## Maximum zone-centre phonon frequency without LO shift, minimum optical phonon frequency and volume per atom of crystals that contain arsenic

The maximum zone-centre phonon frequency without LO shift, minimum optical phonon frequency and volume per atom in the following table were computed in UPET with PET-MAD-S 1.6, for 12 crystals that contain arsenic. I added the mean atomic mass for comparison. It comes from the formula, not from the calculations.

```
crystal,structure,mean atomic mass (u),"max. phonon at Γ, no LO shift (cm⁻¹)",min. optical phonon at Γ (cm⁻¹),volume per atom (Å³)
Al6AsN5,P3m1,25.57,832.27,34,12.2
Al5Ga2AsN8,P-42m,28.83,763.24,-197,11.1
GaIn2As2N,P3m1,77.20,596.41,28,21.9
GaInAsN,Cm,68.37,573.93,50,19.0
Ta2AsP,Imm2,116.95,372.35,122,16.5
Al5Sb3As2,R3m,65.00,360.27,41,26.8
GaIn7As4P4,Pmm2,81.07,321.21,54,26.3
CoNiAs2,P-3m1,66.87,309.08,124,13.7
GaTlAsP,R3m,95.00,292.60,45,25.2
Y3AgAs2Te2,P-4m2,97.45,242.76,15,31.5
GaSb2As2P,I-4m2,82.34,230.89,-74,28.2
BaPb2As2,P-3m1,140.31,148.22,53,32.8
```

Crystals with a larger volume per atom mostly have a lower maximum zone-centre phonon frequency without LO shift. Compare GaIn2As2N and CoNiAs2: the volume per atom is larger for GaIn2As2N (21.9 Å³, against 13.7 Å³), but the maximum zone-centre phonon frequency without LO shift is higher (596.41 cm⁻¹, against 309.08 cm⁻¹). You will see some negative values among the phonon frequencies. These are how imaginary frequencies are written here, and an imaginary frequency tells us the structure is not stable as given.